SIESTA 5.4.2 calculations with PBEsol+D3(BJ) supplied the effective hole mass and mean nearest-neighbour distance of the 16 crystals that contain aluminium tabulated below.

```
crystal      structure  hole mass (mₑ)  mean nearest-neighbour distance (Å)
Al4SbAs2P         Amm2           0.237                               2.4346
AlBSbP            P3m1           0.283                               2.1503
Al4GaAs3P2       I-4m2           0.250                               2.4077
AlGa3P4          I-42m           0.248                               2.3503
Al4Sb2AsP           Pm           0.319                               2.4602
AlGa3In2N6          Cm           0.396                               1.9595
AlGa2InO6           Cm           2.815                               1.8629
AlBSbP             R3m           0.255                               2.1457
Al4GaSb2As3      I-4m2           0.190                               2.5159
Al3InO6             R3           2.198                               1.8945
Al5As2P3         I-4m2           0.318                               2.3900
AlGaInP3            Cm           0.260                               2.3807
AlGa2As2P        I-4m2           0.182                               2.4045
AlInO3             R3c           2.906                               1.9326
AlIn2As2P         Imm2           0.125                               2.5046
Al3Sb2As         I-4m2           0.194                               2.5661
```

In this set the mean nearest-neighbour distance is largest for Al3Sb2As (2.5661 Å) and smallest for AlGa2InO6 (1.8629 Å). In most cases, a crystal whose mean nearest-neighbour distance is larger has a smaller effective hole mass.

Against the trend, Al4Sb2AsP combines a larger mean nearest-neighbour distance than AlGa3P4 (2.4602 Å versus 2.3503 Å) with a larger effective hole mass (0.319 mₑ versus 0.248 mₑ). In the comparison of Al5As2P3 with AlBSbP (R3m), too, the tendency does not hold. With 2.3900 Å, Al5As2P3 has the larger mean nearest-neighbour distance of the two (AlBSbP (R3m): 2.1457 Å), yet its effective hole mass of 0.318 mₑ is larger than the 0.255 mₑ found for AlBSbP (R3m). Close in mean nearest-neighbour distance at 1.9595 Å and 1.9326 Å, AlGa3In2N6 and AlInO3 stand well apart in effective hole mass, at 0.396 mₑ and 2.906 mₑ.